## Table of band gap and effective hole mass for crystals of three elements

For 7 crystals of three elements, the band gap and effective hole mass were calculated with PBE+D3 using Quantum ESPRESSO 7.5, and the results are collected below. Each crystal structure had first been relaxed with PBE, and these calculations build on that.

```
crystal	band gap (eV)	hole mass (mₑ)
MgZnSe2 (R3m)	1.547	0.32
GaIn5P6 (P3m1)	0.352	0.12
Zn4CdSe5 (I-4m2)	0.917	0.20
Zn4CdS5 (I-4m2)	1.687	0.36
GaInP2 (P-4m2)	0.747	0.14
AlInP2 (P-4m2)	1.546	0.24
Al3Sb2As (Imm2)	0.998	0.17
```

Crystals with a larger band gap mostly have a larger effective hole mass as well. It does not hold for Al3Sb2As and Zn4CdSe5. Here the crystal with the larger band gap, Al3Sb2As (0.998 eV against 0.917 eV), is also the one whose effective hole mass is smaller (0.17 mₑ against 0.20 mₑ).

The largest effective hole mass belongs to Zn4CdS5, and the smallest to GaIn5P6. The 3 crystals that contain zinc have a mean effective hole mass of 0.29 mₑ, the others one of 0.17 mₑ.